Crystals of space group Pm that contain oxygen: minimum optical phonon frequency and Young's modulus

The table below lists the minimum optical phonon frequency and Young's modulus of 10 crystals of space group Pm that contain oxygen, all calculated with SevenNet-0 in SevenNet.

| crystal | min. optical phonon at Γ (cm⁻¹) | Young's modulus (GPa) |
|---|---|---|
| Si2GeSnO8 | 142.1 | 335 |
| ZrSi2GeO8 | 123.8 | 313 |
| GdY3Al4O12 | 103.7 | 248 |
| TiTaNb2O8 | 58.0 | 178 |
| GdY3Ti4O12 | 71.5 | 155 |
| WSnO5 | 16.8 | 135 |
| Mg3Zn2CdO6 | 69.1 | 104 |
| BaTiSO2 | 59.2 | 73 |
| ZnCd2CuO4 | 54.8 | 54 |
| Cd2SeSO8 | 58.3 | 54 |

Of all the crystals listed, Si2GeSnO8 has the highest minimum optical phonon frequency and WSnO5 the lowest minimum optical phonon frequency: 142.1 cm⁻¹ and 16.8 cm⁻¹, respectively. There is a general tendency for the minimum optical phonon frequency to be higher where the Young's modulus is higher, with some exceptions. It doesn't hold for TiTaNb2O8 and Mg3Zn2CdO6. With 178 GPa against 104 GPa, TiTaNb2O8 has the higher Young's modulus of the two, yet its minimum optical phonon frequency (58.0 cm⁻¹) is lower than that of Mg3Zn2CdO6 (69.1 cm⁻¹).